**Computed density, static permittivity, minimum direct gap and birefringence of crystals of space group P4mm**

For 8 crystals of space group P4mm I computed density, static permittivity, minimum direct gap and birefringence at the LDA level in VASP 6.6.1. The table gives the values.

| crystal | density (g/cm³) | static relative permittivity | minimum direct gap (eV) | birefringence, extraordinary less ordinary index |
|---|---|---|---|---|
| CaTiO3 | 4.009 | 52.0 | 2.714 | −0.120 |
| NaTi2BiO6 | 6.021 | 93.2 | 2.349 | −0.088 |
| Sr2HfTiO6 | 6.589 | 62.4 | 2.622 | −0.065 |
| MgTiO3 | 3.406 | 17.1 | 3.076 | −0.058 |
| CsKHI | 3.178 | 7.3 | 2.779 | −0.038 |
| BaCaCl2F2 | 4.233 | 10.8 | 4.762 | −0.019 |
| MgHfO3 | 6.355 | 33.7 | 2.237 | −0.010 |
| SrTiO3 | 5.278 | 748.6 | 2.154 | −0.001 |

In most cases a higher static permittivity goes along with a smaller minimum direct gap. Sr2HfTiO6 and MgHfO3 are an exception. Sr2HfTiO6 has the higher static permittivity (62.4 against 33.7). Yet its minimum direct gap is larger, at 2.622 eV against 2.237 eV.